Calculations with PBE in CP2K yield the minimum optical phonon frequency, band gap, elastic constant C13 and elastic constant C33 of 10 crystals of space group R3m, which the table collects.

```
crystal	min. optical phonon at Γ (cm⁻¹)	band gap (eV)	C13 (GPa)	C33 (GPa)
TiSiC2	172	1.3	93.36	363.5
TaGaC2	121	0.6	91.17	263.3
Ge3C	83	0.0	36.50	200.8
BaTiO3	162	2.6	20.29	191.5
BaSrSO	76	2.4	32.30	100.4
SiGePb2	33	0.0	18.26	76.6
LiCuHBr	109	2.1	17.63	51.2
KLaTeS	84	1.6	16.94	44.6
AlSbP2	57	0.0	8.22	24.6
CsRbICl	46	3.8	7.98	16.0
```

Of the crystals in the table, TiSiC2 has the highest minimum optical phonon frequency, 172 cm⁻¹, and SiGePb2 the lowest minimum optical phonon frequency, 33 cm⁻¹. The elastic constant C33 and the minimum optical phonon frequency mostly rise together: crystals with a higher elastic constant C33 usually show a higher minimum optical phonon frequency. Ge3C and LiCuHBr depart from this pattern. The elastic constant C33 is higher for Ge3C (200.8 GPa) than for LiCuHBr (51.2 GPa), yet the minimum optical phonon frequency of Ge3C, at 83 cm⁻¹, is lower than the 109 cm⁻¹ found for LiCuHBr. The 3 crystals that contain carbon have a mean minimum optical phonon frequency of 125 cm⁻¹, the others one of 81 cm⁻¹. Not all of the crystals considered here are known to be obtainable, since calculations of this kind cannot decide the question, and some exist only on paper.